The table lists the calculated volume per atom, minimum optical phonon frequency and minimum direct gap of 7 crystals of space group C2/m, obtained with PBE in VASP.

| crystal | volume per atom (Å³) | min. optical phonon at Γ (cm⁻¹) | minimum direct gap (eV) |
|---|---|---|---|
| Mg2Al3GaO8 | 9.81 | 158.11 | 3.797 |
| Sc2AlGaN4 | 10.32 | 137.30 | 1.647 |
| TiO2 | 12.20 | 117.94 | 2.901 |
| CaV2O6 | 15.68 | 76.39 | 2.781 |
| MgTiCu2O4 | 11.69 | 67.76 | 0.919 |
| Pb6Se5S | 29.57 | 18.91 | 0.446 |
| Ta2Zn2O7 | 14.01 | −66.14 | 3.526 |

As a tendency, a smaller volume per atom is found together with a higher minimum optical phonon frequency. TiO2 runs against this tendency: its minimum optical phonon frequency is higher than that of MgTiCu2O4 (117.94 cm⁻¹ vs. 67.76 cm⁻¹), but its volume per atom is larger (12.20 Å³ vs. 11.69 Å³). In the table, the largest volume per atom belongs to Pb6Se5S (29.57 Å³) and the smallest volume per atom to Mg2Al3GaO8 (9.81 Å³).

Phonon frequencies below zero in this table are imaginary frequencies. They indicate that the structure is not stable in this form.